The table below gives the band gaps of 11 crystals of three elements, as calculated with PBEsol in PySCF. The calculations were done on structures that had previously been relaxed with r2SCAN. The mean atomic mass in the table was not calculated but follows from the formula of each crystal.

| crystal | structure | band gap (eV) | mean atomic mass (u) |
|---|---|---|---|
| Cs2PbCl6 | Fm-3m | 1.29 | 76.2 |
| Ba2HfS4 | I4/mmm | 0.74 | 83.1 |
| GaIn5N6 | P3m1 | 0.00 | 60.7 |
| Sc3AlN4 | Cmmm | 0.16 | 27.2 |
| Ta6SiGe | Pm-3 | 0.00 | 148.3 |
| MnAlFe2 | Heusler | 0.00 | 48.4 |
| Cd2SeS | P3m1 | 0.58 | 84.0 |
| BaZrO3 | cubic perovskite | 3.04 | 55.3 |
| SiGe7Sn4 | P3m1 | 0.00 | 84.3 |
| Ca3ZnSe4 | Pm-3m | 0.00 | 62.7 |
| TaTl3O4 | I-43m | 2.38 | 107.3 |

No clear relation between the mean atomic mass and the band gap can be seen in this table.